This table collects the Debye temperature and density of 15 crystals of space group P4/mmm. The values come from MACE-MPA-0 calculations carried out in MACE.

| crystal | elastic Debye temperature (K) | density (g/cm³) |
|---|---|---|
| Cd2SeS | 255.1 | 6.25 |
| BaSnSO2 | 359.7 | 5.73 |
| TiGa | 447.3 | 6.22 |
| YTiSO2 | 447.9 | 4.55 |
| Ba4Hf5PbO15 | 448.5 | 8.49 |
| Fe2CoNi4Pd | 462.8 | 8.96 |
| BaSrNb2O6 | 479.2 | 6.04 |
| LaNbC2 | 481.1 | 7.13 |
| MnFe2Ni | 494.2 | 8.39 |
| HfAl2PbO6 | 524.8 | 8.44 |
| ReWO6 | 562.3 | 6.91 |
| ZrAl2PbO6 | 596.9 | 7.06 |
| K2TaNbO6 | 609.2 | 5.63 |
| CrMoC2 | 619.4 | 7.57 |
| LuYAl2O6 | 681.0 | 6.87 |

Within this set, the Debye temperature does not follow the density in any recognizable way.